**Calculated values of distance to the site's neighbours, change in volume per atom and density of states near the Fermi level for point defects in crystals that contain oxygen**

In the table that follows, 11 point defects in crystals that contain oxygen are listed together with their distance to the site's neighbours, change in volume per atom and density of states near the Fermi level. These values were not measured but calculated, with r2SCAN in VASP.

| crystal | crystal structure | defect | mean distance to neighbours (Å) | change in volume (%) | DOS within 0.4 eV of the Fermi level (states/eV per atom) |
|---|---|---|---|---|---|
| CdO | rock salt | 12.5% As | 2.55 | 8.8 | 0.28 |
| LiTi2O4 | spinel | 12.5% Cl | 2.42 | 7.3 | 0.48 |
| VO2 | P4_2/mnm | Bi-doped, cell of 24 atoms | 2.23 | 7.1 | 0.36 |
| Zr3O | R-3c | Se-doped, cell of 32 atoms | 2.54 | 3.6 | 0.59 |
| RuO2 | P4_2/mnm | Zr-doped, cell of 24 atoms | 2.08 | 3.1 | 0.59 |
| PaSO | half-Heusler | As-doped, cell of 24 atoms | 2.74 | 2.1 | 1.33 |
| Sr2TiNbO6 | I4/m | Ba-doped, cell of 30 atoms | 2.84 | 1.1 | 0.22 |
| IrO2 | Pa-3 | F-doped, cell of 24 atoms | 2.09 | 1.0 | 0.60 |
| KNb4O5F | P4/mmm | C-doped, cell of 33 atoms | 2.06 | 0.4 | 0.29 |
| NbO | Pm-3m | Ta-doped, cell of 24 atoms | 2.09 | 0.0 | 0.35 |
| TiFeO3 | R-3 | 25% Mn | 1.94 | -1.6 | 0.30 |

In this table, knowing the change in volume per atom of a crystal said little about its density of states near the Fermi level.